# Computed mean nearest-neighbour distance and formation energy of crystals that contain cadmium

We calculated the mean nearest-neighbour distance and formation energy of 8 crystals that contain cadmium with PBE in VASP. The table reports the results.

```
crystal           structure  mean nearest-neighbour distance (Å)  formation energy (eV/atom)
Cd4HgTe5               Imm2                                2.867                      -0.397
RbCd2AsSe             I-4m2                                2.791                      -0.461
MgCd7O8                 R3m                                2.184                      -1.185
Cd3Pb3Te4Se2           P3m1                                2.877                      -0.366
Zn2Cd3Te2Se2S            Cm                                2.568                      -0.554
La2CdS4               I-42d                                2.752                      -1.663
CdZnS2                 R-3m                                2.616                      -0.477
CdAuSb         half-Heusler                                2.890                      -0.123
```

On the whole, the crystals with the higher formation energy are also those with the larger mean nearest-neighbour distance. The tendency does not hold for Zn2Cd3Te2Se2S and La2CdS4. Although the formation energy is higher for Zn2Cd3Te2Se2S, at -0.554 eV/atom compared with -1.663 eV/atom, its mean nearest-neighbour distance of 2.568 Å is smaller than the 2.752 Å of La2CdS4. Of all crystals in the table, CdAuSb has the highest formation energy, at -0.123 eV/atom. The lowest formation energy belongs to La2CdS4, at -1.663 eV/atom.